We calculate lattice parameter a and density for 9 crystals of space group P-62m that contain nitrogen with PBE, using Quantum ESPRESSO 7.5, and list them below. Mean atomic masses come from the chemical formulas, not from the calculations.

```
crystal,a (Å),density (g/cm³),mean atomic mass (u)
TaN,5.2260,14.1,97
W2MoN3,4.9728,13.6,84
Ta2NbN3,5.1165,12.6,83
TaNb2N3,5.1576,10.6,68
Nb2RuN3,5.1951,8.6,55
Nb2MoN3,5.1280,8.5,54
ZrNb2N3,5.2697,7.9,53
Nb2VN3,5.0633,7.7,46
Sc5GaN6,6.3617,4.0,32
```

Of all entries, TaN has the highest density, 14.1 g/cm³, and Sc5GaN6 the lowest, 4.0 g/cm³. Every crystal holds the same rank in mean atomic mass as in density.

Densities from PBE tend to be slightly low, because the method usually gives slightly larger volumes than measured.